Below are 6 crystals of space group P3m1 that contain hydrogen. For each one, GPAW calculations at the r2SCAN level give the band gap and formation energy shown.

| crystal | band gap (eV) | formation energy (eV/atom) |
|---|---|---|
| BaAlGeH | 1.0 | -0.6238 |
| SrAlSnH | 0.9 | -0.5467 |
| CaGaSiH | 0.5 | -0.4396 |
| ZnAg2SiH8 | 0.0 | 0.3780 |
| ZnAg2GeH8 | 0.0 | 0.4225 |
| ZnAg2SnH8 | 0.0 | 0.4743 |

In general, a higher formation energy goes with a smaller band gap in this table. Averaged over the 3 crystals that contain zinc, the band gap comes to 0.0 eV. The other crystals give a mean of 0.8 eV.